Table of elastic constant C12 and minimum optical phonon frequency for elemental crystals

The elastic constant C12 and minimum optical phonon frequency given here for 8 elemental crystals were calculated, with PBE as the method and CP2K 2026.2 as the code.

```
crystal        C12 (GPa)  min. optical phonon at Γ (cm⁻¹)
Sb (R-3m)             23                           105.63
Bi (R-3m)             23                            73.19
As (R-3m)             37                           179.70
Sc (hcp)              40                           129.52
Ge (P4_32_12)         19                            47.99
Fe (hcp)             178                           239.30
Os (hcp)             233                           165.82
Y (hcp)               26                            87.43
```

In most cases, the crystal with the higher minimum optical phonon frequency also has the higher elastic constant C12. An example that does not fit is Sb, whose minimum optical phonon frequency (105.63 cm⁻¹) is higher than that of Y (87.43 cm⁻¹), although its elastic constant C12 (23 GPa) is lower than that of Y (26 GPa). The minimum optical phonon frequency ranges from 47.99 cm⁻¹ for Ge to 239.30 cm⁻¹ for Fe.